**Calculated density, volume per atom, formation energy and band gap of crystals of four elements**

We computed the density, volume per atom, formation energy and band gap of 13 crystals of four elements with PW91 in SIESTA 5.4.2. The values are listed below.

```
crystal,structure,density (g/cm³),volume per atom (Å³),formation energy (eV/atom),band gap (eV)
Mg2ZnCdO4,P4/mmm,5.428,11.10,-1.9758,0.2
HfTiCN,P3m1,9.351,11.20,-1.2972,0.0
YTi2AuO6,Pmn2_1,6.499,12.20,-2.6913,1.3
HfTiW2Si8,Amm2,7.564,14.98,-0.1968,0.0
BaZr2PbO6,Pmm2,6.883,15.03,-3.1007,3.3
Cs2AuPtH6,Fm-3m,6.675,16.52,-0.2940,0.0
Ba3PbS2O10,Cm,4.908,17.83,-2.1023,3.2
Cs3Cd2PbF9,P-3m1,5.499,20.16,-2.6585,3.3
Al3In2Sb4P,R3m,4.457,30.87,-0.1875,0.0
KHfPBr2,P-6m2,4.314,31.43,-1.3329,0.4
Cd4PTe2Br,Pmm2,5.017,33.75,-0.3884,0.3
GeBiSbTe4,I-4m2,6.367,34.04,-0.0218,0.0
Sr4GeTe4Se,R3m,4.886,34.41,-1.5363,1.1
```

The mean band gap is 3.3 eV for the 3 crystals that contain lead and 0.3 eV for all other entries. In most cases, a larger band gap goes together with a lower formation energy. A comparison of KHfPBr2 with Mg2ZnCdO4 runs against this tendency: KHfPBr2 has a larger band gap (0.4 eV against 0.2 eV), and yet its formation energy, -1.3329 eV/atom, is higher than the -1.9758 eV/atom of Mg2ZnCdO4.